Calculated with PBE in CP2K 2026.2, the maximum atomic spin moment and maximum gap near the Fermi level of 9 oxygen-doped crystals are collected in the table below. Structures used here had been relaxed beforehand with PBEsol.

| crystal | crystal structure | defect | max. spin moment of an atom (μB) | max. gap near the Fermi level (eV) |
|---|---|---|---|---|
| Si2GeN4 | P2_1/m | O-doped, cell of 28 atoms | 0.744 | 1.858 |
| BN | Cmc2_1 | O-doped, +1.6% biaxial strain in the (11-20) plane, cell of 32 atoms | 0.926 | 3.757 |
| BaSrI2F2 | P2_1/m | O-doped, cell of 24 atoms | 0.651 | 2.788 |
| LiCl | Immm | O-doped, +1.6% biaxial strain in the (110) plane, cell of 32 atoms | 0.918 | 5.147 |
| Si3Ge3N8 | C2 | O-doped, cell of 28 atoms | 0.645 | 1.136 |
| Sc2Al3InN6 | P31m | O-doped, cell of 36 atoms | 0.412 | 1.817 |
| AlBN2 | P-4m2 | O-doped, cell of 32 atoms | 0.593 | 1.791 |
| BAs | – | O-doped, sheet, cell of 32 atoms | 0.185 | 0.728 |
| CsAs4F13 | I-4 | O-doped, cell of 36 atoms | 0.470 | 3.380 |

Where maximum gap near the Fermi level is larger, maximum atomic spin moment is usually larger too. Compare O-doped Sc2Al3InN6 with O-doped Si3Ge3N8. The maximum gap near the Fermi level of O-doped Sc2Al3InN6 is larger (1.817 eV against 1.136 eV), yet its maximum atomic spin moment (0.412 μB) is smaller than that of O-doped Si3Ge3N8 (0.645 μB). The largest maximum atomic spin moment in the table belongs to O-doped BN (0.926 μB), the smallest to O-doped BAs (0.185 μB).